Below are volume per atom, density, band gap and formation energy of 15 crystals that contain tellurium, calculated with PBE using the unnamed plane-wave code.

| crystal | volume per atom (Å³) | density (g/cm³) | band gap (eV) | formation energy (eV/atom) |
|---|---|---|---|---|
| Mg5TeSe3S (Imm2) | 27.47 | 3.1 | 1.78 | −1.20 |
| Ca2Zn3Te3Se2 (R3m) | 31.86 | 4.3 | 0.59 | −0.90 |
| NaLi2TlTe3 (P4/mmm) | 32.83 | 4.5 | 0.00 | −0.50 |
| Mg2Zn3Te3Se2 (R3m) | 28.64 | 4.6 | 0.68 | −0.73 |
| CsLaZnTe3 (Cmcm) | 40.53 | 4.9 | 1.59 | −1.17 |
| Zn3CdTe2SeS (Cm) | 27.01 | 5.2 | 0.66 | −0.55 |
| Be3HgTe2S2 (R3m) | 21.53 | 5.3 | 0.84 | −0.39 |
| CdPbTe2 (P-4m2) | 42.46 | 5.6 | 0.56 | −0.31 |
| Cd2HgTe2Se (Imm2) | 34.28 | 6.1 | 0.00 | −0.39 |
| CeTeO (half-Heusler) | 25.55 | 6.1 | 0.70 | −1.21 |
| ZnHg2Pb3Te6 (P3m1) | 40.54 | 6.3 | 0.27 | −0.23 |
| Cr3Te4 (C2/m) | 24.75 | 6.4 | 0.00 | −0.17 |
| AuGe2SbTe5 (P3m1) | 28.09 | 7.2 | 0.00 | −0.04 |
| PdTe2 (Pa-3) | 24.95 | 8.0 | 0.00 | −0.28 |
| Ta3Te2 (Aem2) | 26.97 | 9.8 | 0.00 | −0.18 |

AuGe2SbTe5 and CeTeO mark the two ends of the range in formation energy, with −0.04 eV/atom and −1.21 eV/atom. On the whole, band gap runs against formation energy: where the formation energy is higher, the band gap tends to be smaller. The trend does not hold for Be3HgTe2S2 and Ca2Zn3Te3Se2. Although the formation energy of Be3HgTe2S2 is higher (−0.39 eV/atom versus −0.90 eV/atom), its band gap is larger (0.84 eV versus 0.59 eV). Likewise, ZnHg2Pb3Te6 has a higher formation energy than NaLi2TlTe3, −0.23 eV/atom compared with −0.50 eV/atom, while its band gap is larger, with 0.27 eV for ZnHg2Pb3Te6 and 0.00 eV for NaLi2TlTe3.

PBE usually gives band gaps smaller than those measured. With PBE, calculated volumes usually come out slightly large, so the densities are slightly low.